**Computed substitution energy and maximum gap near the Fermi level across mercury-doped crystals**

Here we present substitution energy and maximum gap near the Fermi level for 15 mercury-doped crystals, all calculated with PBEsol in Quantum ESPRESSO.

```
crystal    crystal structure                                                             defect  substitution energy (eV)  max. gap near the Fermi level (eV)
AlGa2As3                Imm2                                         Hg-doped, cell of 30 atoms                     1.506                               0.593
Sb2Se3                     –                                  Hg-doped, sheet, cell of 35 atoms                     0.595                               0.524
AlGaO3                     –                                  Hg-doped, sheet, cell of 35 atoms                     5.161                               1.709
GaInO3                   R32                                         Hg-doped, cell of 40 atoms                     5.435                               0.904
Mg2Cd3Te5                R3m                                         Hg-doped, cell of 30 atoms                     0.534                               0.921
Ga5InN6                 P3m1                                         Hg-doped, cell of 36 atoms                     4.476                               0.710
K2NaAlF6               Fm-3m                                         Hg-doped, cell of 40 atoms                    11.096                               4.197
GaAgSeS                  P-4                                         Hg-doped, cell of 32 atoms                     2.120                               0.462
Al4C3                   R-3m                                         Hg-doped, cell of 28 atoms                     5.064                               0.507
MgZnCd4S6               P3m1                                         Hg-doped, cell of 48 atoms                     0.935                               1.247
ScAlGaN3                I4mm  Hg-doped, −2% biaxial strain in the (001) plane, cell of 30 atoms                     6.785                               0.702
ScAl2InN4                R3m                                         Hg-doped, cell of 32 atoms                     3.422                               1.432
InAlN2                 I-42d                                         Hg-doped, cell of 40 atoms                     6.652                               0.686
ZnIn2Se4                 I-4                                         Hg-doped, cell of 35 atoms                     1.681                               0.835
GaAlP2                  P3m1                                         Hg-doped, cell of 36 atoms                     2.304                               1.301
```

Here the maximum gap near the Fermi level and the substitution energy appear largely unrelated. For Hg-doped GaInO3 and Hg-doped Mg2Cd3Te5, the maximum gap near the Fermi level is almost the same (0.904 eV and 0.921 eV), while the substitution energy differs markedly (5.435 eV and 0.534 eV).

At the two ends of the substitution energy range sit Hg-doped K2NaAlF6, with 11.096 eV, and Hg-doped Mg2Cd3Te5, with 0.534 eV. For the 8 crystals that contain aluminium, the substitution energy averages 5.249 eV. The other crystals average 2.254 eV.

Energies are given for neutral defects, where atoms are exchanged with the pure elements.